We calculated the effective electron mass and band gap of 6 crystals that contain oxygen with revPBE, using GPAW, and collected the results in the table. Before these calculations, the structures had been relaxed with a different method, PBEsol.

| crystal | structure | electron mass (mₑ) | band gap (eV) |
|---|---|---|---|
| Cd2GeSnO6 | R3 | 0.15 | 0.848 |
| ZnSnO3 | R32 | 0.20 | 1.255 |
| BaTeO4 | I4_1/a | 0.53 | 2.717 |
| SrCaTi2O6 | P4mm | 0.62 | 1.934 |
| HfSO | P2_13 | 0.92 | 2.911 |
| LaYO3 | P3m1 | 1.06 | 4.165 |

Among these crystals, Cd2GeSnO6 has the smallest band gap (0.848 eV) and LaYO3 the largest (4.165 eV). As a rule, the larger the effective electron mass, the larger the band gap, though not without exceptions. An exception is SrCaTi2O6: its effective electron mass is larger than that of BaTeO4 (0.62 mₑ against 0.53 mₑ), yet its band gap is smaller (1.934 eV against 2.717 eV).